Crystals that contain germanium compared by minimum optical phonon frequency, minimum direct gap, maximum zone-centre phonon frequency without LO shift and formation energy

For 14 crystals that contain germanium, the minimum optical phonon frequency, minimum direct gap, maximum zone-centre phonon frequency without LO shift and formation energy given here were calculated with PBEsol, using VASP.

```
crystal             min. optical phonon at Γ (cm⁻¹)  minimum direct gap (eV)  max. phonon at Γ, no LO shift (cm⁻¹)  formation energy (eV/atom)
CaMgGe2O6 (R-3)                               152.0                     4.05                                 641.2                       -2.32
ZnGeAs2 (I-42d)                                66.4                     0.15                                 268.3                       -0.13
SiGeP2O (Cc)                                   80.8                     1.24                                 832.1                       -0.61
LuTaGe2O6 (Fm-3m)                            -266.0                     1.45                                 912.9                       -2.06
GeSnO4 (P-4m2)                                 69.0                     0.88                                 767.4                       -1.51
Ge3SnO8 (Immm)                                122.5                     1.18                                 819.0                       -1.75
HfGeO4 (P312)                                 -79.6                     4.48                                1034.9                       -2.50
TiGeO3 (R-3)                                  100.8                     1.45                                 676.7                       -2.37
Si5Ge (P2/m)                                   78.1                     0.57                                 502.1                        0.01
Ba3GeO4 (Pm-3m)                              -356.3                     1.54                                 269.2                       -2.01
BaSrHfGeO6 (F-43m)                             77.9                     4.34                                 796.9                       -2.95
HfSi3Ge2N8 (C2)                               106.8                     1.97                                 936.5                       -0.83
Mg2GeO4 (I-42d)                               100.6                     3.28                                 754.0                       -2.38
SrAlGeH (P3m1)                                119.3                     1.32                                1208.8                       -0.55
```

The largest minimum direct gap in the table belongs to HfGeO4 (4.48 eV), the smallest to ZnGeAs2 (0.15 eV). A tendency can be seen for the minimum direct gap to be smaller in those crystals whose formation energy is higher. SrAlGeH and GeSnO4 illustrate that the relation is not strict: SrAlGeH has the higher formation energy of the two (-0.55 eV/atom against -1.51 eV/atom), yet the larger minimum direct gap (1.32 eV against 0.88 eV). Although the formation energy of TiGeO3 (-2.37 eV/atom) is close to that of Mg2GeO4 (-2.38 eV/atom), their minimum direct gap values, 1.45 eV and 3.28 eV, are distinctly different. In the table below, a negative frequency denotes an imaginary mode. Its presence indicates that the structure is not stable in this form.